Calculated with PBE+D3(BJ) in the unnamed code, the change in volume per atom and distance to the site's neighbours of 15 point defects in crystals that contain sulfur are collected in the table below.

\begin{tabular}{lrrrr}
\hline
crystal & crystal structure & defect & change in volume (\%) & mean distance to neighbours (Å) \\
\hline
Sb2S3 & R-3m & 25\% Pb, −0.5\% biaxial strain in the (0001) plane & -1.538 & 2.871 \\
WMo3S8 & Pmm2 & Sb-doped, cell of 24 atoms & 2.210 & 2.770 \\
TiSn2Se3S3 & P3m1 & Sb-doped, cell of 36 atoms & 0.057 & 2.674 \\
TiSnSe3S & Pm & 12.5\% Sc & -0.106 & 2.659 \\
Hf3Se5S & P3m1 & As-doped, cell of 36 atoms & -1.143 & 2.645 \\
Pt2Se3S & P3m1 & Sb-doped, cell of 36 atoms & 0.675 & 2.630 \\
TiPdMoS6 & Cm & Se-doped, cell of 27 atoms & 0.817 & 2.626 \\
ZrSn2SeS5 & P3m1 & P-doped, cell of 36 atoms & -0.541 & 2.623 \\
WMoS4 & P-3m1 & Bi-doped, cell of 48 atoms & 2.295 & 2.610 \\
SnSeS & P-3m1 & 25\% Ta, −0.8\% biaxial strain in the (0001) plane & -1.460 & 2.596 \\
Ga3InSe3S & P3m1 & 8.33\% Cd & 0.471 & 2.594 \\
TaMoS4 & P-6m2 & 25\% Cl & 1.148 & 2.551 \\
Zr3Se4S2 & P-3m1 & P-doped, cell of 36 atoms & -1.044 & 2.549 \\
Ta2Mo2Te3S5 & Cm & Cl-doped, cell of 24 atoms & 0.680 & 2.522 \\
ZrSeS & C2/m & 25\% N & -2.994 & 2.058 \\
\hline
\end{tabular}

There is no evident trend linking distance to the site's neighbours to change in volume per atom in the data below.